## Values of volume per atom and electron mean free path at 300 K in crystals that contain germanium

Calculations with PBEsol, run in the unnamed code, provide the volume per atom and electron mean free path at 300 K of the 8 crystals that contain germanium below.

| crystal | volume per atom (Å³) | electron mean free path at 300 K (nm) |
|---|---|---|
| VWSi2Ge2 (Amm2) | 13.790 | 11.3 |
| Zr2TaGe6 (C222) | 16.950 | 10.7 |
| Cu3Ge (Cu3Au type) | 12.226 | 12.9 |
| GeP3 (R-3m) | 17.033 | 10.0 |
| Ti2NbSi4Ge2 (C222) | 14.539 | 13.2 |
| Ti2VSi4Ge2 (C222) | 13.893 | 12.6 |
| HfTiSi3Ge (C2) | 15.201 | 11.1 |
| NiPdGe2 (Pmc2_1) | 14.451 | 10.9 |

The table places Ti2NbSi4Ge2 at the top in electron mean free path at 300 K with 13.2 nm and GeP3 at the bottom with 10.0 nm. The table shows a tendency for the volume per atom to be smaller when the electron mean free path at 300 K is longer. Compared with VWSi2Ge2, Ti2NbSi4Ge2 has a longer electron mean free path at 300 K (13.2 nm against 11.3 nm) and still a volume per atom that is larger (14.539 Å³ against 13.790 Å³).